# Bismuth-doped crystals that contain sulfur: change in volume per atom, substitution energy and maximum gap near the Fermi level

Computed with r2SCAN (VASP): change in volume per atom, substitution energy and maximum gap near the Fermi level for 15 bismuth-doped crystals that contain sulfur.

| crystal | crystal structure | defect | change in volume (%) | substitution energy (eV) | max. gap near the Fermi level (eV) |
|---|---|---|---|---|---|
| Zn2BeCd3S6 | P3m1 | Bi-doped, cell of 36 atoms | 1.308 | 2.85 | 1.592 |
| ZnS | zinc blende | Bi-doped, cell of 32 atoms | 3.237 | 4.20 | 1.689 |
| NaAlTeS | Pmm2 | Bi-doped, cell of 32 atoms | 0.438 | 1.37 | 0.262 |
| NaLuS2 | R-3m | Bi-doped, cell of 28 atoms | 3.713 | 4.93 | 1.478 |
| SnS2 | I-42d | Bi-doped, cell of 30 atoms | 1.430 | 1.70 | 1.325 |
| HfSn3S8 | R-3m | Bi-doped, cell of 24 atoms | 2.166 | 1.22 | 0.520 |
| SnSeS | I4_1md | Bi-doped, cell of 24 atoms | 1.772 | 1.07 | 0.342 |
| In2S3 | R-3c | Bi-doped, cell of 40 atoms | 1.492 | 1.17 | 0.979 |
| TiSn3SeS7 | Cm | Bi-doped, cell of 24 atoms | 1.990 | 1.18 | 0.440 |
| PtS | P4_2/mmc | Bi-doped, cell of 32 atoms | 3.335 | 1.60 | 0.554 |
| BaAg2SnS4 | I222 | Bi-doped, cell of 32 atoms | 0.424 | 1.69 | 0.849 |
| Sn4Se3S5 | R3m | Bi-doped, cell of 24 atoms | 2.009 | 1.17 | 0.612 |
| ZnAlGaS4 | I-4 | Bi-doped, cell of 35 atoms | 4.806 | 3.47 | 1.830 |
| AlGaTeS2 | Imm2 | Bi-doped, cell of 30 atoms | 0.295 | 1.23 | 1.055 |
| AgCSN | Pnnm | Bi-doped, cell of 32 atoms | 3.421 | 2.09 | 1.722 |

The substitution energy ranges from 1.07 eV for Bi-doped SnSeS to 4.93 eV for Bi-doped NaLuS2. Where the maximum gap near the Fermi level is larger, the substitution energy is mostly higher as well. One exception is Bi-doped In2S3. Its maximum gap near the Fermi level is larger than that of Bi-doped NaAlTeS (0.979 eV vs 0.262 eV), but its substitution energy is lower (1.17 eV vs 1.37 eV). Bi-doped NaLuS2 and Bi-doped AgCSN go against the trend too. The maximum gap near the Fermi level is larger for Bi-doped AgCSN (1.722 eV against 1.478 eV), but the substitution energy of Bi-doped AgCSN is lower (2.09 eV against 4.93 eV).